### Calculated maximum zone-centre phonon frequency without LO shift and volume per atom of crystals of four elements

The values below are calculated, not measured. They give the maximum zone-centre phonon frequency without LO shift and volume per atom of 10 crystals of four elements, from GFN1-xTB runs in tblite. The mean atomic mass needs no calculation. The formula fixes it.

| crystal | structure | mean atomic mass (u) | max. phonon at Γ, no LO shift (cm⁻¹) | volume per atom (Å³) |
|---|---|---|---|---|
| In4SbAs2P | Amm2 | 95.23 | 326.3 | 29.2 |
| Ga2In2SbAs3 | R3m | 89.45 | 246.5 | 26.6 |
| In7SbAs2P4 | Cm | 85.66 | 341.9 | 27.9 |
| Al3GaIn3As7 | R3m | 72.83 | 348.9 | 24.2 |
| Ga2InAs2P | I-4m2 | 72.51 | 320.2 | 24.2 |
| Si2Ge3Sn2C | R3m | 65.44 | 500.2 | 21.9 |
| Al6SbAs3P2 | Cm | 47.53 | 413.2 | 22.0 |
| Ti2NbMoS8 | C2/m | 45.09 | 337.7 | 17.5 |
| HfTi5C3N3 | Cm | 41.32 | 651.2 | 9.8 |
| AlB6As3N4 | Cm | 26.62 | 1008.4 | 9.5 |

The maximum zone-centre phonon frequency without LO shift ranges from 246.5 cm⁻¹ for Ga2In2SbAs3 to 1008.4 cm⁻¹ for AlB6As3N4. As a rule, the mean atomic mass is lower where the maximum zone-centre phonon frequency without LO shift is higher. The rule does not always hold.

Among the departures from this tendency is In7SbAs2P4. Its maximum zone-centre phonon frequency without LO shift of 341.9 cm⁻¹ exceeds the 320.2 cm⁻¹ of Ga2InAs2P, whereas its mean atomic mass (85.66 u) is higher than the 72.51 u found for Ga2InAs2P. Compare Al3GaIn3As7 with Ti2NbMoS8 as well. Their maximum zone-centre phonon frequencies without LO shift are 348.9 cm⁻¹ and 337.7 cm⁻¹, so the maximum zone-centre phonon frequency without LO shift of Al3GaIn3As7 is higher. Their mean atomic masses are 72.83 u and 45.09 u. The mean atomic mass of Al3GaIn3As7 is thus higher, which again goes against the trend. The maximum zone-centre phonon frequency without LO shift averages 316.8 cm⁻¹ over the 5 crystals that contain indium. Over the other crystals it averages 582.1 cm⁻¹.